## Single layers compared by electron affinity, ionisation energy and mean nearest-neighbour distance

The table below lists the electron affinity, ionisation energy and mean nearest-neighbour distance of 6 single layers, all calculated with LDA+U in VASP.

| crystal | electron affinity (eV) | ionisation energy (eV) | mean nearest-neighbour distance (Å) |
|---|---|---|---|
| CrCl3 | 5.0 | 7.714 | 2.328 |
| FeCl3 | 6.0 | 7.712 | 2.341 |
| VCl3 | 5.4 | 7.221 | 2.356 |
| YCl3 | 3.6 | 8.479 | 2.602 |
| MnBi2Se4 | 4.8 | 5.599 | 2.765 |
| MnBi2Te4 | 4.2 | 5.119 | 2.959 |

The mean nearest-neighbour distance ranges from 2.328 Å for CrCl3 up to 2.959 Å for MnBi2Te4. The electron affinity and the mean nearest-neighbour distance tend to move in opposite directions: a larger electron affinity mostly goes with a smaller mean nearest-neighbour distance. The trend does not hold for FeCl3 and CrCl3. Although the electron affinity of FeCl3 is larger (6.0 eV against 5.0 eV), its mean nearest-neighbour distance of 2.341 Å is larger than the 2.328 Å of CrCl3.